In this experiment 15 crystals that contain arsenic were calculated with PBE+D3 in SIESTA 5.4.2, and their band gap, effective electron mass and effective hole mass are set out below. No relaxation was performed at this stage. The structures had already been relaxed with PBEsol. The mean atomic mass is not a calculated result. It follows directly from the chemical formula.

```
crystal      structure  band gap (eV)  electron mass (mₑ)  mean atomic mass (u)  hole mass (mₑ)
Ga3SbAsP          Imm2          0.437                0.04                  72.8            0.09
GaAs          wurtzite          0.619                0.04                  72.3            0.10
Ga3SbAsP            Cm          0.344                0.06                  72.8            0.10
GaBSbAs            R3m          0.785                0.30                  69.3            0.16
Ga6SbAs2P3          Cm          0.341                0.10                  65.2            0.17
Ga3AsP2           P3m1          1.341                0.11                  57.7            0.18
AlGa2As2P           P1          1.401                0.13                  57.9            0.19
Al3Ga2As3P2       Imm2          1.446                0.23                  50.7            0.23
AlAs          wurtzite          1.819                0.30                  51.0            0.30
Al2In3As5         Imm2          0.531                0.05                  77.3            0.34
Al3In2As4P        Imm2          0.981                0.09                  64.1            0.35
Al3In2As3P2       Imm2          1.025                0.33                  59.7            0.37
Al3In2As5         Imm2          0.917                0.07                  68.5            0.37
Al3In2As2P3         Cm          1.097                0.34                  55.3            0.38
Ba2CaAs2        Cmc2_1          1.025                0.37                  92.9            0.46
```

Sorting the table by band gap shows the mean atomic mass decreasing for the most part. The tendency fails for Ba2CaAs2 relative to Ga6SbAs2P3: the band gap is larger for Ba2CaAs2 (1.025 eV, as against 0.341 eV), whereas the mean atomic mass is higher (92.9 u, as against 65.2 u).